## Crystals of three elements compared by elastic constant C44 and Debye temperature

SevenNet calculations at the SevenNet-l3i5+D3(BJ) level gave the elastic constant C44 and Debye temperature of 19 crystals of three elements shown in the table. The mean atomic mass given in the table is obtained from the formula, not from the calculations.

```
crystal                mean atomic mass (u)  C44 (GPa)  elastic Debye temperature (K)
Al5GaN6 (R3)                             24     104.15                            822
ScAl5N6 (R3)                             22     102.28                            788
ScAlO3 (R3c)                             24     100.72                            765
ScAlO3 (R32)                             24      97.23                            774
AlInO3 (R3c)                             38      89.83                            607
Sc3InO6 (R3)                             35      74.81                            562
Y3AlO6 (R3)                              39      69.43                            511
YGaO3 (R32)                              41      57.07                            481
YInO3 (R32)                              50      56.66                            423
NbRhSi (half-Heusler)                    75      54.14                            328
AlNO4 (P3_221)                           17      46.17                            551
Y3SbO6 (R3)                              48      45.10                            369
La3ScO6 (R3)                             56      42.78                            367
YPtSb (half-Heusler)                    135      41.89                            240
La5AlO9 (R3)                             58      22.72                            236
CaMg2Sb2 (P-3m1)                         66      22.58                            248
GaAgTe2 (I-42d)                         108       7.47                            131
ScBiO4 (I-4)                             53       6.77                            152
Na3SbTe4 (I-43m)                         88       0.71                             55
```

With 104.15 GPa, Al5GaN6 has the highest elastic constant C44 in the table, while Na3SbTe4 has the lowest, 0.71 GPa. There is a tendency for the elastic constant C44 to be higher in crystals whose Debye temperature is higher. The trend is broken by AlNO4 and YGaO3. With 551 K, AlNO4 has a higher Debye temperature than YGaO3 with 481 K, but the elastic constant C44 of AlNO4 (46.17 GPa) is lower than that of YGaO3 (57.07 GPa). For the 8 crystals that contain aluminium, the mean elastic constant C44 is 79.07 GPa. The rest have a mean of 37.27 GPa.